### Comparing maximum atomic spin moment and volume per atom among crystals of space group P4/mmm

The table below lists the calculated maximum atomic spin moment and volume per atom of 9 crystals of space group P4/mmm, obtained with PBEsol in the unnamed code.

| crystal | max. spin moment of an atom (μB) | volume per atom (Å³) |
|---|---|---|
| Co2Ni5Pt | 1.74 | 11.1 |
| Al2Ni3 | 0.18 | 11.4 |
| Ti2MnPbO6 | 4.52 | 11.5 |
| RbFeH4 | 1.48 | 11.0 |
| Fe6AgPt | 2.66 | 12.6 |
| Mn2ZnNi3 | 3.35 | 11.7 |
| Ca2Cr2O5 | 2.24 | 11.4 |
| Sr2TiFeO6 | 2.51 | 11.3 |
| Sr2FeRuO6 | 2.80 | 11.5 |

Looking down the table, the crystals with a larger maximum atomic spin moment mostly show a larger volume per atom as well. Not every crystal follows this pattern. Compare Ti2MnPbO6 and Fe6AgPt, whose maximum atomic spin moment values are 4.52 μB and 2.66 μB, respectively. Although the maximum atomic spin moment of Ti2MnPbO6 is larger, its volume per atom (11.5 Å³) is smaller than that of Fe6AgPt (12.6 Å³). The volume per atom spans from 11.0 Å³ for RbFeH4 up to 12.6 Å³ for Fe6AgPt.